This entry records mean nearest-neighbour distance, lattice parameter c and density of 10 crystals of space group P2/c that contain oxygen. The values were calculated with MACE-MPA-0, using MACE. The mean atomic mass was not calculated but followed from the formula.

```
crystal   mean nearest-neighbour distance (Å)  mean atomic mass (u)  c (Å)  density (g/cm³)
SiGeO4                                   1.80                    27  4.669            5.248
TaAlO4                                   1.92                    45  4.921            7.269
MgWO4                                    1.92                    45  5.072            6.538
GeSnO4                                   1.93                    43  5.039            6.497
ZrGeO4                                   1.93                    38  5.734            4.930
InAgW2O8                                 1.95                    60  5.194            7.438
ZrTiO4                                   1.97                    34  5.893            4.199
LuTaO4                                   1.98                    70  5.249            9.204
YTaO4                                    1.99                    56  5.356            7.258
TaBiO4                                   2.02                    76  5.419            8.988
```

- A tendency showed between lattice parameter c and mean nearest-neighbour distance: the two mostly rose together.
- ZrGeO4 and LuTaO4 did not fit the tendency. ZrGeO4 had the larger lattice parameter c, 5.734 Å against 5.249 Å, and still the smaller mean nearest-neighbour distance, 1.93 Å against 1.98 Å.
- The lattice parameter c ranged from 4.669 Å for SiGeO4 to 5.893 Å for ZrTiO4.